Calculated lattice parameter c and mean nearest-neighbour distance of crystals with the wurtzite structure

For 10 crystals with the wurtzite structure, the lattice parameter c and mean nearest-neighbour distance were calculated with UPET 0.3.1 at the PET-OMAD-S+D3(BJ) level. The results are given in the table.

| crystal | c (Å) | mean nearest-neighbour distance (Å) |
|---|---|---|
| AgI | 7.397 | 2.752 |
| GaP | 6.259 | 2.330 |
| AlSb | 7.066 | 2.632 |
| MgTe | 7.315 | 2.749 |
| AgBr | 6.804 | 2.617 |
| GaSb | 7.015 | 2.610 |
| BeO | 4.353 | 1.636 |
| HgSe | 7.025 | 2.624 |
| BeS | 5.580 | 2.076 |
| GeC | 5.268 | 1.962 |

A tendency is observed for the lattice parameter c to be larger where the mean nearest-neighbour distance is larger. A departure from this tendency is seen for AgBr and GaSb. Although the mean nearest-neighbour distance of AgBr (2.617 Å) is larger than that of GaSb (2.610 Å), its lattice parameter c is smaller, at 6.804 Å against 7.015 Å. The extremes of the lattice parameter c are given by AgI with 7.397 Å at the upper end and by BeO with 4.353 Å at the lower end.